Ionisation energy, minimum direct gap and electron affinity across a set of films that contain selenium

For this exercise we calculated the ionisation energy, minimum direct gap and electron affinity of 10 films that contain selenium with rSCAN, using VASP 6.6.1, and collected the results in the table. We did not relax the structures again, since they had already been relaxed with r2SCAN.

```
crystal	crystal structure	film	ionisation energy (eV)	minimum direct gap (eV)	electron affinity (eV)
BeSe(110)	zinc blende	3.7 Å	6.7	4.6	2.677
Mg3Se2S(11-20)	P3m1	8.3 Å	6.5	3.5	3.117
MgSe(110)	zinc blende	12.6 Å	6.5	3.3	3.248
Mg5Te3Se2(100)	C2/m	4.6 Å	5.6	2.2	3.695
Zn3TeSeS(100)	Imm2	8.1 Å	5.6	2.0	3.619
BeCd4Te3Se2(010)	Cm	8.7 Å	5.8	2.0	3.858
CdPbSe2(10-10)	P6_3mc	11.0 Å	5.6	1.7	3.928
Sc2Ge2Te4Se(010)	Cm	11.5 Å	5.2	1.4	3.842
ZnCu2GeSe2S2(110)	Pmn2_1	10.0 Å	5.1	1.3	3.847
KHgSe(001)	C2/m	21.7 Å	3.5	1.1	2.471
```

Compare the minimum direct gap with the ionisation energy: where one is larger, the other is usually higher too. Mg5Te3Se2(100) and BeCd4Te3Se2(010) go against this. The minimum direct gap is larger for Mg5Te3Se2(100) (2.2 eV) than for BeCd4Te3Se2(010) (2.0 eV), whereas the ionisation energy of Mg5Te3Se2(100), 5.6 eV, is lower than that of BeCd4Te3Se2(010), 5.8 eV.